Below we give the Debye temperature and lattice parameter b for 9 crystals of space group Pmmm that contain tungsten, as calculated with PBEsol in the unnamed code.

```
crystal    elastic Debye temperature (K)  b (Å)
Ta3AgPtW3                            273  4.372
AgPtW3Mo3                            373  3.962
Nb3AgPtW3                            272  4.380
AlIrWMo                              376  4.205
CoNiW2                               414  3.684
PtIrWMo                              433  3.854
IrRuWMo                              436  3.883
RhIrWMo                              456  3.868
VWB4                                 759  3.107
```

The Debye temperature and the lattice parameter b run in opposite directions: where the Debye temperature is higher, the lattice parameter b is usually smaller. Compared with CoNiW2, IrRuWMo has a higher Debye temperature (436 K against 414 K), yet a larger lattice parameter b (3.883 Å against 3.684 Å), contrary to the trend.